The following values of density, minimum direct gap and volume per atom were obtained from PBE+rVV10L calculations in VASP 6.6.1 for 7 crystals that contain silicon.

| crystal | structure | density (g/cm³) | minimum direct gap (eV) | volume per atom (Å³) |
|---|---|---|---|---|
| SiGe | zinc blende | 3.8 | 1.364 | 21.9 |
| SiGe | Ama2 | 3.9 | 0.385 | 21.7 |
| SiC | P6_3mc | 3.2 | 3.301 | 10.5 |
| TiSiO4 | F-43m | 1.9 | 4.239 | 20.9 |
| HfSiO4 | F-43m | 3.2 | 4.601 | 23.3 |
| Si2CO6 | C2 | 2.9 | 6.222 | 10.5 |
| Si5Ge3 | P3m1 | 3.5 | 0.344 | 21.5 |

The density ranges from 1.9 g/cm³ for TiSiO4 to 3.9 g/cm³ for SiGe (Ama2). On the whole, a larger minimum direct gap goes together with a lower density in this table. The tendency does not hold for every pair. For SiGe (zinc blende), the minimum direct gap is larger than for Si5Ge3 (1.364 eV and 0.344 eV), but the density is higher (3.8 g/cm³ and 3.5 g/cm³). For the 3 crystals that contain germanium, the density averages 3.7 g/cm³. The other crystals average 2.8 g/cm³.